**Calculated maximum shift of a host atom, outward shift of the neighbours and defect formation energy of point defects in crystals that contain arsenic**

Listed below are the calculated maximum shift of a host atom, outward shift of the neighbours and defect formation energy of 13 point defects in crystals that contain arsenic. The calculations were done with PET-MAD-S 1.6 in UPET.

| crystal | crystal structure | defect | max. shift of a host atom (Å) | mean outward shift of neighbours (Å) | defect formation energy (eV) |
|---|---|---|---|---|---|
| Ga2SbAs | P3m1 | Sb-on-As antisite, cell of 36 atoms | 0.14 | 0.13 | 0.349 |
| GaInBAs3 | P3m1 | In-on-Ga antisite, cell of 24 atoms | 0.12 | 0.12 | 0.624 |
| BaSrAl2As2 | Pm | Sr vacancy, cell of 23 atoms | 0.27 | 0.01 | 2.688 |
| In2AsP | I-42d | P-on-In antisite, cell of 32 atoms | 0.26 | -0.23 | 2.283 |
| TaAs2 | C2/m | Ta vacancy, cell of 35 atoms | 0.18 | -0.03 | 2.290 |
| GaAlAs2 | R3m | As vacancy (next to 1 Al and 3 Ga), cell of 27 atoms | 0.36 | -0.19 | 3.924 |
| AuSnAs | C2 | Sn-on-As antisite, cell of 36 atoms | 0.15 | 0.13 | 0.303 |
| Al2GaAs2P | P3m1 | Ga-on-Al antisite (next to 1 As and 3 P), cell of 24 atoms | 0.01 | 0.00 | 0.418 |
| GaAs | Pa-3 | Ga vacancy, cell of 31 atoms | 0.47 | 0.03 | 2.343 |
| CdSnAs2 | I-42d | As-on-Sn antisite, cell of 32 atoms | 0.14 | -0.14 | 1.093 |
| ZrAs | P6_3/mmc | Zr vacancy, cell of 31 atoms | 0.13 | -0.09 | -0.058 |
| BAsC2 | Pmm2 | C-on-B antisite, +1% biaxial strain in the (100) plane, cell of 32 atoms | 0.06 | -0.06 | 1.959 |
| AlGaInAs3 | P3m1 | Ga-on-Al antisite, cell of 24 atoms | 0.01 | 0.01 | 0.354 |

In most cases, a larger maximum shift of a host atom goes together with a higher defect formation energy. A comparison of the Sn-on-As antisite in AuSnAs with the C-on-B antisite in BAsC2 runs against this tendency: the Sn-on-As antisite in AuSnAs has a larger maximum shift of a host atom (0.15 Å against 0.06 Å), and yet its defect formation energy, 0.303 eV, is lower than the 1.959 eV of the C-on-B antisite in BAsC2.

Each defect is neutral, and its energy is computed for atoms exchanged with the pure elements.